Below are maximum shift of a host atom and defect formation energy of 10 fluorine interstitials. We calculated them with VASP at the PBEsol level.

```
crystal     crystal structure                                                                     defect  max. shift of a host atom (Å)  defect formation energy (eV)
WMoO6                    P4mm                                           F interstitial, cell of 33 atoms                            0.2                          0.74
CrGaO3                    R32                                           F interstitial, cell of 41 atoms                            0.2                          0.32
Si3Ge2                   R-3m                                           F interstitial, cell of 31 atoms                            0.6                         -1.78
Si                   I4_1/amd  F interstitial, −0.8% biaxial strain in the (001) plane, cell of 33 atoms                            0.6                         -1.52
Mg4PbAs2P2             P4/mmm                                           F interstitial, cell of 37 atoms                            0.1                         -2.72
GaInSb2                 P-4m2                                           F interstitial, cell of 33 atoms                            0.0                         -2.00
AlIn2Sb3                 P3m1                                           F interstitial, cell of 25 atoms                            0.6                         -3.20
LaAgF4                   R-3m                                           F interstitial, cell of 25 atoms                            1.5                         -1.84
Li2AgCl3                 Immm                                           F interstitial, cell of 31 atoms                            0.7                         -1.29
Si3Ge                      C2                                           F interstitial, cell of 25 atoms                            0.5                         -2.38
```

The maximum shift of a host atom does not follow the defect formation energy in any obvious way. The largest maximum shift of a host atom in the table belongs to the F interstitial in LaAgF4, at 1.5 Å. The smallest belongs to the F interstitial in GaInSb2, at 0.0 Å. The defects are neutral. Their energies are for atoms exchanged with the pure elements.